For 11 chlorine-doped crystals, the change in volume per atom and maximum gap near the Fermi level were calculated with r2SCAN+D3(BJ), using VASP, and are summarised in the table.

```
crystal	crystal structure	defect	change in volume (%)	max. gap near the Fermi level (eV)
HfSnSe3S	P3m1	Cl-doped, cell of 24 atoms	1.36	0.48
ZrSnSeS3	P3m1	Cl-doped, cell of 24 atoms	0.86	1.11
InSe	R3m	Cl-doped, cell of 28 atoms	0.51	0.71
W2Se3S	P3m1	Cl-doped, cell of 24 atoms	0.40	0.73
W4SeS7	P3m1	Cl-doped, cell of 36 atoms	0.09	0.44
W2Mo2Se3S5	P3m1	Cl-doped, cell of 36 atoms	-0.03	0.75
Mo2TeSeS2	P3m1	Cl-doped, cell of 24 atoms	-0.16	0.33
HgSe	P3_221	Cl-doped, cell of 24 atoms	-0.56	0.65
W4Se5S3	P3m1	Cl-doped, cell of 36 atoms	-0.66	0.48
BiSBr	Pnma	Cl-doped, cell of 24 atoms	-0.70	2.28
W4Te2Se3S3	P3m1	Cl-doped, cell of 36 atoms	-1.08	0.23
```

Values of the change in volume per atom range from -1.08 % for Cl-doped W4Te2Se3S3 to 1.36 % for Cl-doped HfSnSe3S. A clear connection between the maximum gap near the Fermi level and the change in volume per atom is not apparent in these data.